# Computed values of change in volume per atom and distance to the site's neighbours in nickel-doped crystals that contain platinum

SevenNet 0.13.0 was used with SevenNet-l3i5 to calculate change in volume per atom and distance to the site's neighbours. The calculations cover 8 nickel-doped crystals that contain platinum. The table below gives the results.

| crystal | crystal structure | defect | change in volume (%) | mean distance to neighbours (Å) |
|---|---|---|---|---|
| HfCoPt6 | P4/mmm | Ni-doped, cell of 32 atoms | 0.03 | 2.7880 |
| AlCuPt2 | P4/mmm | Ni-doped, cell of 32 atoms | -0.14 | 2.7157 |
| AuPt7 | Fm-3m | Ni-doped, cell of 32 atoms | -0.90 | 2.7886 |
| HfPtSi | Pnma | Ni-doped, cell of 24 atoms | -1.09 | 2.4029 |
| PdPtSi2 | Pmn2_1 | Ni-doped, cell of 32 atoms | -1.20 | 2.6116 |
| Pt2Si | P31m | Ni-doped, cell of 27 atoms | -1.27 | 2.7634 |
| PtSn2 | fluorite | Ni-doped, cell of 24 atoms | -1.31 | 2.7565 |
| YPtBi | half-Heusler | Ni-doped, cell of 24 atoms | -1.50 | 2.8552 |

The largest change in volume per atom in the table is that of Ni-doped HfCoPt6, 0.03 %. The smallest is that of Ni-doped YPtBi, -1.50 %. In this table, the distance to the site's neighbours and the change in volume per atom show no clear relation. Ni-doped HfCoPt6 and Ni-doped AuPt7 have nearly the same distance to the site's neighbours, 2.7880 Å and 2.7886 Å. Their change in volume per atom differs clearly, with 0.03 % for Ni-doped HfCoPt6 and -0.90 % for Ni-doped AuPt7.